### A table of crystals with the Heusler structure with density of states near the Fermi level and minimum optical phonon frequency

The table below has 7 crystals with the Heusler structure in it. The columns are density of states near the Fermi level and minimum optical phonon frequency. None of it is measured. It all comes from PBEsol runs in the unnamed code.

```
crystal  DOS within 0.2 eV of the Fermi level (states/eV per atom)  min. optical phonon at Γ (cm⁻¹)
LaInCu2                                                       0.39                               85
Ac2ZnGe                                                       0.89                               93
In2CoCu                                                       0.59                              107
Ga2CoCu                                                       0.52                              133
Al2CoCu                                                       0.51                              159
AlCu2Pt                                                       0.32                              166
Ti2CuMo                                                       0.79                              185
```

For the density of states near the Fermi level, the two ends are Ac2ZnGe at 0.89 states/eV per atom and AlCu2Pt at 0.32 states/eV per atom. Compare the density of states near the Fermi level with the minimum optical phonon frequency. There's no clear pattern in this table. Take Al2CoCu 0.51 states/eV per atom, Ga2CoCu 0.52 states/eV per atom, In2CoCu 0.59 states/eV per atom. One element swaps for the next one down the group. The density of states near the Fermi level rises each time.